We used FLEUR with PBEsol to calculate the Fermi velocity, maximum atomic spin moment and degree of spin polarisation near the Fermi level of 11 crystals of space group P-6m2, and the table summarizes what came out. We took structures that had already been relaxed with PBE.

\begin{tabular}{lrrr}
\hline
crystal & mean Fermi velocity (×10⁵ m/s) & max. spin moment of an atom (μB) & degree of spin polarisation (\%) \\
\hline
Co3Pd & 2.94 & 1.823 & 68.6 \\
Co2NiCu & 3.11 & 1.715 & 64.7 \\
AlCo2Ni & 1.88 & 1.411 & 63.1 \\
Co2NiRu & 2.57 & 1.463 & 46.0 \\
NbCrN2 & 2.31 & 0.519 & 38.4 \\
ZrCrN2 & 3.74 & 2.629 & 26.0 \\
Co2CuRu & 3.16 & 1.289 & 24.5 \\
MnZn3 & 4.17 & 2.461 & 15.2 \\
Mn2PbSb & 4.86 & 3.368 & 10.5 \\
CoRhRu2 & 4.02 & 1.165 & 4.1 \\
Mn2BiSb & 5.06 & 3.466 & 0.2 \\
\hline
\end{tabular}

The highest Fermi velocity in the table belongs to Mn2BiSb, at 5.06 ×10⁵ m/s, while AlCo2Ni has the lowest, at 1.88 ×10⁵ m/s. The Fermi velocity tends to run against the degree of spin polarisation near the Fermi level, being lower for most crystals whose degree of spin polarisation near the Fermi level is higher. Co2NiCu and NbCrN2 go against this tendency: with a degree of spin polarisation near the Fermi level of 64.7 %, Co2NiCu exceeds NbCrN2 (38.4 %) in this respect, yet its Fermi velocity, 3.11 ×10⁵ m/s, is higher than that of NbCrN2, 2.31 ×10⁵ m/s. Co3Pd likewise breaks the pattern when set beside AlCo2Ni. With 68.6 %, its degree of spin polarisation near the Fermi level is higher than the 63.1 % of AlCo2Ni, but its Fermi velocity (2.94 ×10⁵ m/s) is higher than that of AlCo2Ni (1.88 ×10⁵ m/s). Taken as a group, the 3 crystals that contain manganese average 4.70 ×10⁵ m/s in Fermi velocity, against 2.97 ×10⁵ m/s for all other entries.